Collected here are the ionisation energy, electron affinity and minimum direct gap of 8 films that contain tin, as obtained from LAK calculations in VASP 6.6.1. Structural relaxation had already been done with PBEsol, and the calculations use those structures.

| crystal | crystal structure | film | ionisation energy (eV) | electron affinity (eV) | minimum direct gap (eV) |
|---|---|---|---|---|---|
| SnF2(111) | fluorite | 10.0 Å | 5.809 | 2.5 | 3.5 |
| SnSiO4(010) | Cmmm | 12.9 Å | 7.614 | 5.4 | 2.3 |
| SnO2(0001) | P3_221 | 10.4 Å | 7.675 | 5.4 | 2.3 |
| SnPb4Se5(010) | R-3m | 4.3 Å | 4.681 | 3.1 | 1.6 |
| SnS2(001) | Fd-3m | 10.4 Å | 6.267 | 4.9 | 1.4 |
| Mg3ZnSnO5(100) | – | 9 Å, Sn at the surface | 5.421 | 4.3 | 1.4 |
| MgSnN2(11-20) | P3m1 | 6.8 Å | 5.425 | 4.6 | 0.9 |
| GeSnTe2(010) | Cm | 8.6 Å | 4.426 | 3.8 | 0.7 |

Taken on their own, the 3 crystals that contain oxygen give a mean electron affinity of 5.0 eV, against 3.8 eV for the rest. Where the ionisation energy is higher, the electron affinity is mostly larger too. SnF2(111) and Mg3ZnSnO5(100) run against this tendency: the ionisation energy of SnF2(111) is higher (5.809 eV against 5.421 eV), yet its electron affinity is smaller (2.5 eV against 4.3 eV).